**Density, minimum direct gap and mean nearest-neighbour distance in a set of crystals that contain lithium**

The table lists the density, minimum direct gap and mean nearest-neighbour distance of 8 crystals that contain lithium, calculated with PBEsol in Quantum ESPRESSO 7.5.

```
crystal                    density (g/cm³)  minimum direct gap (eV)  mean nearest-neighbour distance (Å)
LiAlO2 (P3m1)                         2.75                      2.1                                1.773
Li6InAuS4 (R-3)                       3.70                      1.4                                2.377
KLiS2 (P6_3/mmc)                      1.98                      0.7                                2.499
KLiNb2O6 (R32)                        4.59                      2.0                                2.066
LiO (C2/m)                            2.16                      2.8                                1.732
RbLiTa2O6 (Fm-3m)                     7.25                      2.2                                2.155
LiMgF3 (cubic perovskite)             2.54                      6.4                                2.093
LiTaO3 (R-3c)                         7.44                      3.4                                1.968
```

The density does not follow the minimum direct gap in any clear way for these crystals. Among these crystals, the density is highest for LiTaO3 (7.44 g/cm³) and lowest for KLiS2 (1.98 g/cm³). The 5 crystals that contain oxygen have a mean density of 4.84 g/cm³, while the others have one of 2.74 g/cm³.